Crystals that contain beryllium: minimum optical phonon frequency and Young's modulus from calculation

Using UPET at the PET-MAD-S 1.6 level, the minimum optical phonon frequency and Young's modulus were worked out for 19 crystals that contain beryllium, as the table shows. The mean atomic mass in the table was not a result of the calculations. It followed directly from the chemical formula.

| crystal | mean atomic mass (u) | min. optical phonon at Γ (cm⁻¹) | Young's modulus (GPa) |
|---|---|---|---|
| K2Be2SbAs (P-6m2) | 48.82 | 54 | 67 |
| LiBeBi (P6_3/mmc) | 74.98 | -91 | 54 |
| BeAgN (P2_1/c) | 43.63 | 46 | 101 |
| Be4CdSe4S (Imm2) | 49.64 | 66 | 108 |
| Be2PbP2 (P-3m1) | 57.43 | 41 | 97 |
| Zn3BeCd4Te8 (Pm) | 104.72 | 24 | 46 |
| BeAg2SnSe4 (I-42m) | 82.42 | 47 | 52 |
| Mg2BeCd4Se7 (R3m) | 75.72 | 22 | 47 |
| BeCd2HgTe4 (Pm) | 118.10 | 26 | 45 |
| BeAg2SnS4 (I-42m) | 58.96 | 52 | 62 |
| ZnBeSn2As4 (I-4) | 76.44 | 80 | 93 |
| MgBeSe2 (P6_3mc) | 47.81 | -96 | 70 |
| BeInN (P2_1/c) | 45.95 | 44 | 107 |
| BeCd4Te5 (R3m) | 109.67 | 19 | 37 |
| Zn3Be2Te4Se (Imm2) | 80.35 | 50 | 79 |
| Mg2Zn3BeTe6 (P3m1) | 84.95 | 23 | 52 |
| Be3Cd4Te6Se (Cm) | 94.37 | 29 | 54 |
| Zn6BeHgS8 (P3m1) | 53.65 | 23 | 83 |
| BeInN (Cmce) | 45.95 | 44 | 108 |

Averaged over the 3 crystals that contain nitrogen, the Young's modulus came to 105 GPa. For the others it was 65 GPa. Crystals with a higher Young's modulus mostly had a lower mean atomic mass.

One exception was Be2PbP2 compared with MgBeSe2. Its Young's modulus was higher, at 97 GPa versus 70 GPa, but its mean atomic mass, at 57.43 u, was higher than the 47.81 u of MgBeSe2. The expected order also failed to hold for ZnBeSn2As4 and K2Be2SbAs. It was ZnBeSn2As4 that had the higher Young's modulus, 93 GPa against 67 GPa, but the mean atomic mass of ZnBeSn2As4 was higher, 76.44 u against 48.82 u for K2Be2SbAs.

Where the table listed a negative phonon frequency, it was recording an imaginary one. Any imaginary frequency meant that the structure, as arranged here, was not stable.